In this experiment 15 point defects in crystals that contain gallium were calculated with PET-OMat-S in UPET, and their change in volume per atom and distance to the site's neighbours are set out below.

<table>
<tr><th>crystal</th><th>crystal structure</th><th>defect</th><th>change in volume (%)</th><th>mean distance to neighbours (Å)</th></tr>
<tr><td>GaP</td><td>zinc blende</td><td>25% Mg</td><td>4.457</td><td>2.50</td></tr>
<tr><td>GaN</td><td>zinc blende</td><td>Te-doped, cell of 32 atoms</td><td>3.771</td><td>2.26</td></tr>
<tr><td>GaInO3</td><td>R3c</td><td>25% Pb</td><td>2.224</td><td>2.36</td></tr>
<tr><td>YGa5Co</td><td>P4/mmm</td><td>Sr-doped, cell of 28 atoms</td><td>1.868</td><td>3.05</td></tr>
<tr><td>Al2Ga3As2P3</td><td>Cm</td><td>11.1% Hg</td><td>1.400</td><td>2.60</td></tr>
<tr><td>YGa4InN6</td><td>Cm</td><td>16.7% C</td><td>1.340</td><td>2.19</td></tr>
<tr><td>Ga8AsP7</td><td>F-43m</td><td>7.14% Si</td><td>0.683</td><td>2.38</td></tr>
<tr><td>GaInSbAs</td><td>Pmm2</td><td>25% Cd, −1.5% biaxial strain in the (001) plane</td><td>0.632</td><td>2.72</td></tr>
<tr><td>AlGaPN</td><td>P3m1</td><td>Ge-doped, cell of 36 atoms</td><td>0.555</td><td>2.12</td></tr>
<tr><td>Al2GaN3</td><td>Cm</td><td>Ge-doped, cell of 36 atoms</td><td>-0.437</td><td>1.90</td></tr>
<tr><td>GaIn2P3</td><td>P3m1</td><td>Mg-doped, cell of 24 atoms</td><td>-0.441</td><td>2.51</td></tr>
<tr><td>CaGa2O4</td><td>spinel</td><td>Na-doped, cell of 28 atoms</td><td>-0.505</td><td>2.18</td></tr>
<tr><td>Ga2InAs3</td><td>P3m1</td><td>Zn-doped, cell of 24 atoms</td><td>-0.579</td><td>2.49</td></tr>
<tr><td>AlGa2SbAs2</td><td>P3m1</td><td>Fe-doped, cell of 24 atoms</td><td>-1.102</td><td>2.51</td></tr>
<tr><td>GaIn2Sb2As</td><td>Imm2</td><td>25% Cd</td><td>-1.321</td><td>2.79</td></tr>
</table>

Whether the distance to the site's neighbours is high or low tells little about the change in volume per atom of these crystals. The 3 crystals that contain antimony have a mean change in volume per atom of -0.597 %, the remainder one of 1.195 %.